**Table of bulk modulus and density for crystals of space group P2_1/m**

The following bulk modulus and density of 7 crystals of space group P2_1/m were calculated with the unnamed code at the r2SCAN+rVV10 level. The mean atomic mass is not a calculated result but follows from the formula.

| crystal | bulk modulus (GPa) | density (g/cm³) | mean atomic mass (u) |
|---|---|---|---|
| Y2Si2O7 | 118 | 4.1 | 31.45 |
| SrSeO3 | 63 | 4.8 | 42.92 |
| MoO3 | 61 | 4.8 | 35.99 |
| PbSeO3 | 56 | 7.1 | 66.83 |
| Ge2Te | 37 | 5.4 | 90.95 |
| GeSnTe | 35 | 5.6 | 106.31 |
| Sn2Te | 29 | 5.6 | 121.67 |

Among these crystals, the highest bulk modulus belongs to Y2Si2O7 and the lowest bulk modulus to Sn2Te. Crystals with a higher bulk modulus mostly have a lower mean atomic mass, though not without exception. Compare SrSeO3 with MoO3: the bulk modulus is 63 GPa against 61 GPa, while the mean atomic mass is 42.92 u against 35.99 u, so the mean atomic mass of SrSeO3 is higher despite its higher bulk modulus.